### Computed elastic constant C13 and volume per atom across crystals of space group R-3m

Collected here are the elastic constant C13 and volume per atom of 19 crystals of space group R-3m, as obtained from PBEsol calculations in the unnamed plane-wave code.

| crystal | C13 (GPa) | volume per atom (Å³) |
|---|---|---|
| ZrSn3S8 | 18.2 | 23.149 |
| NaInS2 | 26.1 | 20.731 |
| Ca6As3P | 28.4 | 30.948 |
| MgSn2Sb2 | 33.7 | 27.672 |
| Mg8TeSe4S3 | 36.9 | 19.883 |
| HfZn3Al3 | 41.1 | 17.645 |
| ThGa2C | 42.9 | 18.565 |
| KBiO2 | 43.1 | 17.187 |
| SnPb6S7 | 46.4 | 25.407 |
| InCu3O2 | 51.2 | 15.387 |
| Ge5SnN8 | 87.4 | 10.508 |
| MgGa3Ni4 | 87.6 | 12.190 |
| ScAgO2 | 90.6 | 13.525 |
| YSc2Al2N5 | 97.4 | 10.628 |
| Ti3Mo2 | 110.0 | 15.713 |
| LaZrN2 | 133.5 | 14.235 |
| TaCrC2 | 176.6 | 9.750 |
| Pt3Ru2 | 181.8 | 14.367 |
| V3Mo2 | 193.4 | 13.816 |

Where the elastic constant C13 is higher, the volume per atom is mostly smaller. Pt3Ru2 and Ge5SnN8 run against this tendency: the elastic constant C13 of Pt3Ru2 is higher (181.8 GPa against 87.4 GPa), yet its volume per atom is larger (14.367 Å³ against 10.508 Å³).

In the comparison of SnPb6S7 with Mg8TeSe4S3, the tendency is broken once more. Here SnPb6S7 has the higher elastic constant C13 of the two, at 46.4 GPa against 36.9 GPa, whereas its volume per atom of 25.407 Å³ is larger than the 19.883 Å³ of Mg8TeSe4S3. Averaged over the 3 crystals that contain nitrogen, the volume per atom is 11.790 Å³. For the remaining crystals the mean is 18.496 Å³. The volume per atom spans from 9.750 Å³ for TaCrC2 up to 30.948 Å³ for Ca6As3P.